Band gap and formation energy for a set of crystals of space group Cmc2_1

Below are band gap and formation energy of 18 crystals of space group Cmc2_1. They come from PBE calculations run in GPAW. Unlike the other columns, the mean atomic mass follows from the formula and was not calculated.

| crystal | mean atomic mass (u) | band gap (eV) | formation energy (eV/atom) |
|---|---|---|---|
| Na2S3 | 28.4 | 1.09 | −0.67 |
| Si3GeC2 | 30.2 | 0.00 | 0.17 |
| TaAlO4 | 45.3 | 3.34 | −2.67 |
| Co3Ir | 92.3 | 0.00 | 0.01 |
| InCdAgSb2 | 115.7 | 0.00 | 0.05 |
| CuAu2Sn3 | 135.6 | 0.00 | −0.14 |
| K2S3 | 34.9 | 1.25 | −0.81 |
| Al3SbAs2 | 58.8 | 1.38 | −0.36 |
| CsAlH4 | 27.3 | 2.87 | −0.16 |
| GeSn3C2 | 75.5 | 0.00 | 0.67 |
| Co3Rh | 69.9 | 0.00 | 0.03 |
| Li2S3 | 22.0 | 1.44 | −0.71 |
| ZrGeTe4 | 112.4 | 0.40 | −0.53 |
| NbSi2C3 | 30.9 | 0.00 | 0.01 |
| ScNbO4 | 33.6 | 2.94 | −2.99 |
| Co3Ru | 69.5 | 0.00 | 0.11 |
| MgZnCdO3 | 41.7 | 0.96 | −1.67 |
| SrMgF4 | 31.3 | 6.69 | −3.69 |

Along Li2S3 1.44 eV, Na2S3 1.09 eV, K2S3 1.25 eV, only one element changes, going down its group. The band gap rises at some steps and falls at others. The band gap and the formation energy tend to move in opposite directions. One exception involves CsAlH4 and MgZnCdO3. Of the two, CsAlH4 has the larger band gap, 2.87 eV to 0.96 eV. Its formation energy, at −0.16 eV/atom, is higher than the −1.67 eV/atom of MgZnCdO3.